# Density of states near the Fermi level, degree of spin polarisation near the Fermi level and net spin moment per atom for a set of crystals that contain oxygen

For 10 crystals that contain oxygen, density of states near the Fermi level, degree of spin polarisation near the Fermi level and net spin moment per atom were computed with GPAW at the PBE+D3(BJ) level and are collected below. Unlike the other columns, the mean atomic mass comes from the formula alone. Whether each of these crystals can be synthesised is not settled by such calculations. Some of them exist only on paper.

```
crystal     structure  DOS within 0.2 eV of the Fermi level (states/eV per atom)  degree of spin polarisation (%)  net moment per atom (μB)  mean atomic mass (u)
CoSO             P3m1                                                      0.970                            18.56                     0.072                    36
RuWO4           P-6m2                                                      0.625                            26.87                     0.125                    58
VSbO4           P-6m2                                                      0.484                            30.15                     0.085                    39
NaTiWO4          P3m1                                                      0.433                            40.45                     0.099                    46
MnAg2SiO4       P-3m1                                                      0.196                            59.86                     0.344                    45
VWO4            P-6m2                                                      0.305                            62.59                     0.104                    50
Sr2FeBr2O2     I4/mmm                                                      0.263                            72.31                     0.510                    60
Sr2CoBr2O2     I4/mmm                                                      0.394                            79.52                     0.339                    61
Al2CuSnO6       P-3m1                                                      0.310                            90.94                     0.118                    33
VClO             Pmmn                                                      0.753                           100.00                     0.667                    34
```

The data show a tendency for net spin moment per atom to be larger where degree of spin polarisation near the Fermi level is higher. For Al2CuSnO6 and MnAg2SiO4, the trend is reversed: 90.94 % against 59.86 % in degree of spin polarisation near the Fermi level, but 0.118 μB against 0.344 μB in net spin moment per atom, so the net spin moment per atom of Al2CuSnO6 is smaller. The largest net spin moment per atom in the table belongs to VClO (0.667 μB), the smallest to CoSO (0.072 μB). Among the 3 crystals that contain tungsten, the mean net spin moment per atom is 0.109 μB. For all others it is 0.305 μB.